### The longitudinal speed of sound, Poisson's ratio and maximum zone-centre phonon frequency without LO shift of crystals of space group P3m1

In this section we turn to 17 crystals of space group P3m1, whose longitudinal speed of sound, Poisson's ratio and maximum zone-centre phonon frequency without LO shift were calculated with PET-OMat-S using UPET 0.3.1 and are set out in the table below. The column of mean atomic masses is derived from the formulae and does not depend on the calculations.

```
crystal      longitudinal speed of sound (km/s)  Poisson's ratio  max. phonon at Γ, no LO shift (cm⁻¹)  mean atomic mass (u)
Mg2Zn2TeS3                                4.776            0.315                                370.42                  50.4
InAgSe2                                   3.254            0.371                                203.45                  95.2
ZrHf4NbN6                                 6.074            0.276                                533.36                  81.8
Co5Ir5Ru2                                 5.167            0.275                                270.02                 121.5
ZrMo2CN2                                  6.790            0.374                                630.75                  53.9
GaAuBi2                                   2.220            0.457                                156.12                 171.2
Si3PbC4                                   7.566            0.200                                878.66                  42.4
Co2NiIr                                   5.228            0.288                                288.19                  92.2
Ta2NbMoP4                                 6.344            0.237                                418.80                  84.3
MgHgSe2                                   3.390            0.345                                256.79                  95.7
Al2GaIn3Sb6                               3.740            0.281                                301.01                  99.9
MgCdCo2O4                                 5.361            0.392                                573.17                  39.8
CoCuSe2                                   3.492            0.417                                253.48                  70.1
CdCu3O4                                   4.719            0.465                                483.91                  45.9
NiPd                                      5.068            0.334                                271.10                  82.6
Co2NCl                                    4.799            0.346                                585.66                  41.8
FeCo3Pt2                                  4.605            0.352                                277.17                 103.8
```

The longitudinal speeds of sound range from 2.220 km/s for GaAuBi2 up to 7.566 km/s for Si3PbC4. Comparing the longitudinal speed of sound with the maximum zone-centre phonon frequency without LO shift, one finds that the two mostly rise together, a higher longitudinal speed of sound going with a higher maximum zone-centre phonon frequency without LO shift in most of the table.

The tendency does not hold everywhere. Compared with Al2GaIn3Sb6, Co5Ir5Ru2 has the higher longitudinal speed of sound (5.167 km/s against 3.740 km/s) but a maximum zone-centre phonon frequency without LO shift that is lower, 270.02 cm⁻¹ against 301.01 cm⁻¹. A mean longitudinal speed of sound of 3.379 km/s is found for the 3 crystals that contain selenium, and of 5.176 km/s for the rest.